## Hafnium-doped crystals: change in volume per atom, density of states near the Fermi level and distance to the site's neighbours

This page lists the change in volume per atom, density of states near the Fermi level and distance to the site's neighbours of 10 hafnium-doped crystals. I calculated all values with PBEsol in Quantum ESPRESSO.

| crystal | crystal structure | defect | change in volume (%) | DOS within 0.4 eV of the Fermi level (states/eV per atom) | mean distance to neighbours (Å) |
|---|---|---|---|---|---|
| TiC | rock salt | Hf-doped, cell of 32 atoms | 1.62 | 0.155 | 2.21 |
| Nb2C | CdI2 type | Hf-doped, cell of 27 atoms | 0.69 | 0.531 | 2.24 |
| InN | rock salt | Hf-doped, cell of 32 atoms | 0.83 | 0.058 | 2.24 |
| Zr3Ti2Si3 | P6_3/mcm | Hf-doped, cell of 32 atoms | 1.04 | 0.574 | 2.75 |
| TaMo | CsCl type | Hf-doped, cell of 32 atoms | 0.40 | 0.726 | 2.80 |
| TiTaAl2 | Cmmm | Hf-doped, cell of 36 atoms | 0.74 | 0.634 | 2.87 |
| YCuAsP | P4/nmm | Hf-doped, cell of 32 atoms | −1.57 | 0.179 | 2.92 |
| MgZn2 | cubic Laves | Hf-doped, cell of 24 atoms | −0.09 | 0.307 | 3.00 |
| ZrV2 | cubic Laves | Hf-doped, cell of 24 atoms | −0.16 | 1.816 | 3.03 |
| Zr2Ir | I4/mcm | Hf-doped, cell of 24 atoms | −0.11 | 1.125 | 3.23 |

On the whole, distance to the site's neighbours falls as change in volume per atom rises in this table, with some exceptions. One exception is Hf-doped Zr2Ir: its change in volume per atom is larger than that of Hf-doped YCuAsP (−0.11 % against −1.57 %), yet its distance to the site's neighbours is larger (3.23 Å against 2.92 Å). The 3 crystals that contain titanium have a mean change in volume per atom of 1.13 %. The others average 0.00 %.